For 14 crystals that contain oxygen, densities of states near the Fermi level were calculated with r2SCAN+SOC in VASP. The table sums up what came out. All structures used here come from an earlier relaxation with r2SCAN. The mean atomic mass in the table is not a calculated result. It follows directly from the formula.

```
crystal,structure,DOS within 0.2 eV of the Fermi level (states/eV per atom),mean atomic mass (u)
HfO,P-62m,0.024,97.2
TiGaO3,R3c,0.609,33.1
CaCuO2,P4/mmm,0.174,33.9
Ba2TiMoO6,Fm-3m,0.350,51.4
NiO,CsCl type,1.018,37.3
BaIrO3,cubic perovskite,0.586,75.5
LaTiAl2O6,P4/mmm,0.132,33.7
CrAg2O2,P-3m1,0.351,59.9
MoO2,P4_2/mnm,0.206,42.6
Ba2WMoO6,Fm-3m,0.164,65.0
YO,rock salt,0.394,52.5
TiO,P-62m,0.110,31.9
BiO2,P4_2/mnm,0.360,80.3
ZnO,CsCl type,0.141,40.7
```

Of all the crystals listed, NiO has the highest density of states near the Fermi level (1.018 states/eV per atom) and HfO the lowest (0.024 states/eV per atom). There is no obvious pattern connecting mean atomic mass with density of states near the Fermi level in the table. Although TiGaO3 and LaTiAl2O6 nearly match in mean atomic mass, at 33.1 u and 33.7 u, they are well apart in density of states near the Fermi level, at 0.609 states/eV per atom and 0.132 states/eV per atom.